Calculations with PET-OMat-S in UPET 0.3.1 yield the defect formation energy and maximum shift of a host atom of the 12 point defects in crystals that contain nitrogen in the table.

```
crystal   crystal structure                                                                      defect  defect formation energy (eV)  max. shift of a host atom (Å)
ScAlN2                P-6m2                                                Sc vacancy, cell of 47 atoms                           8.6                           0.34
ScInN2                 Amm2                                  Sc vacancy (site 2 of 3), cell of 23 atoms                           8.5                           0.19
InAlN2               Pmn2_1                                           In interstitial, cell of 33 atoms                           7.0                           1.34
ZrHfCN                 P3m1                                                Hf vacancy, cell of 35 atoms                           6.4                           0.17
Ta2CN                  P3m1                                                 N vacancy, cell of 35 atoms                           1.9                           0.19
Ti4NbN5                R-3m                           Nb-on-Ti antisite (site 2 of 2), cell of 40 atoms                           1.6                           0.10
Al2GaN3                P3m1                                           Li interstitial, cell of 25 atoms                           1.4                           0.11
NbMo3N4               P-6m2                                  N vacancy (next to 6 Mo), cell of 31 atoms                           1.3                           0.07
HfTaCN                  R3m                                           C-on-N antisite, cell of 28 atoms                           1.1                           0.05
ZnGeN2                  R3m                                         Ge-on-Zn antisite, cell of 28 atoms                           0.9                           0.14
Al3P2N                 P3m1                                           Li interstitial, cell of 25 atoms                          -0.6                           0.14
YAl2InN4               P3m1  Y-on-In antisite, +3% biaxial strain in the (0001) plane, cell of 32 atoms                          -2.9                           0.10
```

As a tendency, crystals whose defect formation energy is higher also have a larger maximum shift of a host atom. An exception is the Nb-on-Ti antisite in Ti4NbN5: its defect formation energy is higher than that of the Ge-on-Zn antisite in ZnGeN2 (1.6 eV against 0.9 eV), yet its maximum shift of a host atom is smaller (0.10 Å against 0.14 Å). At the extremes of maximum shift of a host atom stand the In interstitial in InAlN2 with 1.34 Å and the C-on-N antisite in HfTaCN with 0.05 Å. Defect energies are given for neutral defects, with atoms exchanged with the pure elements.